Calculated values of ionisation energy, minimum direct gap and electron affinity for 10 sheets that contain bismuth follow. Method: LDA. Program: VASP. Structures had been relaxed with PBEsol before these calculations.

\begin{tabular}{lrrr}
\hline
crystal & ionisation energy (eV) & minimum direct gap (eV) & electron affinity (eV) \\
\hline
ScBiTe2Se & 5.6 & 0.652 & 4.941 \\
ZnBiSbTe4 & 5.0 & 0.772 & 4.644 \\
CdBiSbTe4 & 5.2 & 0.801 & 4.641 \\
BiAsTe2Se & 5.2 & 0.839 & 4.793 \\
BiSbTe2Se & 5.3 & 0.949 & 4.694 \\
BiSbTe3 & 5.3 & 1.014 & 4.577 \\
BiSbSe3 & 5.8 & 1.018 & 5.229 \\
BiSbS3 & 6.1 & 1.215 & 5.435 \\
Bi2S3 & 6.1 & 1.468 & 4.690 \\
BiCl3 & 7.9 & 3.310 & 4.603 \\
\hline
\end{tabular}

Minimum direct gap and ionisation energy tend to rise together: a larger minimum direct gap mostly means a higher ionisation energy. The tendency fails for BiAsTe2Se compared with ScBiTe2Se: minimum direct gap 0.839 eV against 0.652 eV, yet ionisation energy 5.2 eV against 5.6 eV, so its ionisation energy is lower despite its larger minimum direct gap. The ionisation energy ranges from 5.0 eV for ZnBiSbTe4 to 7.9 eV for BiCl3. Averaged over the 6 crystals that contain tellurium, the ionisation energy is 5.3 eV. Over the others it is 6.5 eV.